### Change in volume per atom, gap between filled and empty levels and distance to the site's neighbours: results for point defects in crystals that contain oxygen

The table below lists change in volume per atom, gap between filled and empty levels and distance to the site's neighbours for 8 point defects in crystals that contain oxygen, calculated with r2SCAN in the unnamed plane-wave code.

\begin{tabular}{lrrrrr}
\hline
crystal & crystal structure & defect & change in volume (\%) & gap between filled and empty levels (eV) & mean distance to neighbours (Å) \\
\hline
GeO2 & Pbcn & Ni-doped, cell of 24 atoms & -0.68 & 1.2 & 1.88 \\
Ca2Sn3O8 & C2/m & Ta-doped, cell of 26 atoms & 0.85 & 0.0 & 2.01 \\
LaVO4 & I4\_1/amd & 25\% W & 1.82 & 0.0 & 1.79 \\
BaAl2O4 & P6\_322 & 8.33\% Pb & 2.47 & 0.7 & 2.13 \\
NbAlO4 & C2/m & S-doped, cell of 48 atoms & 2.50 & 3.2 & 2.20 \\
Mg5Zn2O7 & C2/m & In-doped, cell of 42 atoms & 3.18 & 0.0 & 2.21 \\
MgAl2O4 & Cmcm & 4.17\% S & 4.53 & 5.4 & 2.19 \\
MgSb2O6 & P4\_2/mnm & Cl-doped, cell of 36 atoms & 5.13 & 0.0 & 2.38 \\
\hline
\end{tabular}

For BaAl2O4 with 8.33% Pb and S-doped NbAlO4, change in volume per atom is nearly equal at 2.47 % and 2.50 %, while gap between filled and empty levels differs clearly, 0.7 eV against 3.2 eV. No clear link between change in volume per atom and gap between filled and empty levels appears in these data. Of the crystals, 3 contain aluminium. Their gap between filled and empty levels averages 3.1 eV, against 0.2 eV for the remainder.